## Volume per atom and density of crystals that contain oxygen

Here we give the volume per atom and density of 15 crystals that contain oxygen. The values come from PBE calculations in VASP. The calculations do not give the mean atomic mass. We obtain it from the formula.

```
crystal,volume per atom (Å³),density (g/cm³),mean atomic mass (u)
B3O2 (Cm),9.7,2.20,12.9
CO2 (P6/mmm),8.6,2.85,14.7
Si3O2 (P4/mmm),12.8,3.02,23.3
CaNb2O5 (P6mm),18.8,3.38,38.2
SrO (Imm2),22.3,3.87,51.8
SnO3 (P-1),13.7,5.07,41.7
FeO2 (P6/mmm),9.2,5.28,29.3
BiO4 (P6mm),14.9,6.08,54.6
Ga2SnO3 (P6/mmm),13.1,6.49,51.0
Zr2PdO6 (Fm-3m),10.6,6.71,42.8
In3O2 (P-3m1),18.6,6.71,75.3
In6O (P-31c),24.6,6.79,100.7
Pr4O (Pm-3m),27.7,6.96,115.9
LaHfO (P3m1),21.5,8.58,111.1
Pb2O (Pn-3m),27.4,8.71,143.5
```

The density is highest for Pb2O (8.71 g/cm³) and lowest for B3O2 (2.20 g/cm³). The density and the mean atomic mass tend to rise together. A higher density usually comes with a higher mean atomic mass. Among the departures from this tendency is Zr2PdO6. Its density of 6.71 g/cm³ exceeds the 6.08 g/cm³ of BiO4, whereas its mean atomic mass (42.8 u) is lower than the 54.6 u found for BiO4. Compared with Zr2PdO6, the crystal BiO4 has heavier atoms. It is still less dense. The whole reason lies in the volume per atom, which is 14.9 Å³ for BiO4 and only 10.6 Å³ for Zr2PdO6. Density is the mean atomic mass divided by that volume. The density is almost equal for Zr2PdO6 (6.71 g/cm³) and In6O (6.79 g/cm³). The mean atomic mass is not: 42.8 u for Zr2PdO6, 100.7 u for In6O.